Below are the transverse speed of sound, elastic constant C13, static permittivity and density of 7 crystals that contain lithium, all computed with PBE using VASP 6.6.1.

| crystal | transverse speed of sound (km/s) | C13 (GPa) | static relative permittivity | density (g/cm³) |
|---|---|---|---|---|
| BaLiPdH3 (P6_3/mmc) | 1.88 | 8 | 15.5 | 4.7 |
| LiCdPO4 (I-4) | 2.40 | 49 | 6.4 | 3.7 |
| Li2NbPO6 (R3) | 3.30 | 11 | 16.7 | 3.9 |
| Li3Sb (P6_3/mmc) | 2.83 | 2 | 12.6 | 3.0 |
| LiNbO3 (R-3) | 2.82 | 17 | 25.0 | 4.3 |
| Li3As (P6_3/mmc) | 3.49 | 3 | 12.3 | 2.5 |
| Li2HgI4 (P-42m) | 1.03 | 9 | 7.5 | 4.5 |

Li3As tops the table in transverse speed of sound with 3.49 km/s, while Li2HgI4 is at the bottom with 1.03 km/s. In most cases, a crystal with a higher density has a lower transverse speed of sound. Not all crystals follow this. BaLiPdH3 has a higher density than Li2HgI4 (4.7 g/cm³ against 4.5 g/cm³) but a higher transverse speed of sound (1.88 km/s against 1.03 km/s).